The volume per atom, density of states near the Fermi level and Fermi velocity of 6 crystals that contain platinum are listed in the table below. All values were calculated at the WC level with GPAW 26.7.0.

```
crystal            volume per atom (Å³)  DOS within 0.2 eV of the Fermi level (states/eV per atom)  mean Fermi velocity (×10⁵ m/s)
MnGaPt2 (Heusler)                 14.57                                                       0.51                           6.104
Cu2Pt (CdI2 type)                 12.95                                                       0.36                           8.127
AgPt (WC type)                    15.78                                                       0.40                           8.571
TaAl2Pt (I4/mmm)                  15.61                                                       0.58                           3.575
TaPt (CsCl type)                  16.68                                                       1.35                           4.481
TiAlPt2 (P4mm)                    15.55                                                       0.53                           3.051
```

A larger volume per atom is generally accompanied by a higher density of states near the Fermi level, although the trend is not strict. An exception is found for AgPt and TiAlPt2. The volume per atom of AgPt is larger (15.78 Å³ against 15.55 Å³), yet its density of states near the Fermi level is lower (0.40 states/eV per atom against 0.53 states/eV per atom). Among the crystals considered, TaPt has the largest volume per atom, at 16.68 Å³, while the smallest volume per atom, 12.95 Å³, is obtained for Cu2Pt.